# Results for crystals of space group Cm: density, maximum zone-centre phonon frequency without LO shift and shear modulus

For 10 crystals of space group Cm, density, maximum zone-centre phonon frequency without LO shift and shear modulus were calculated with PBE in VASP and are given in the table.

```
crystal      density (g/cm³)  max. phonon at Γ, no LO shift (cm⁻¹)  shear modulus (GPa)
Y2SiGeO7                4.24                                 989.1                52.12
InP2N3                  4.08                                 954.9                38.16
Si5SnC6                 4.04                                 842.9               161.01
Zn3Be3Se2S4             3.86                                 557.4                41.57
Al2AsP                  3.00                                 415.2                43.35
Al3SbAsP                3.46                                 402.3                37.54
Al4As3P                 3.31                                 401.6                41.58
Al2InBi2As              5.79                                 316.9                22.43
Zn2CdHgS4               5.11                                 309.0                22.18
AlGaIn2Sb4              5.08                                 293.6                23.33
```

The highest shear modulus was found for Si5SnC6, at 161.01 GPa. The lowest shear modulus was that of Zn2CdHgS4, at 22.18 GPa. A tendency showed between shear modulus and maximum zone-centre phonon frequency without LO shift: the two mostly rose together. Against this tendency, Al2AsP had a higher shear modulus than InP2N3 (43.35 GPa and 38.16 GPa) but a lower maximum zone-centre phonon frequency without LO shift (415.2 cm⁻¹ and 954.9 cm⁻¹). InP2N3 and Al3SbAsP had nearly the same shear modulus (38.16 GPa and 37.54 GPa) but clearly different maximum zone-centre phonon frequency without LO shift: 954.9 cm⁻¹ against 402.3 cm⁻¹.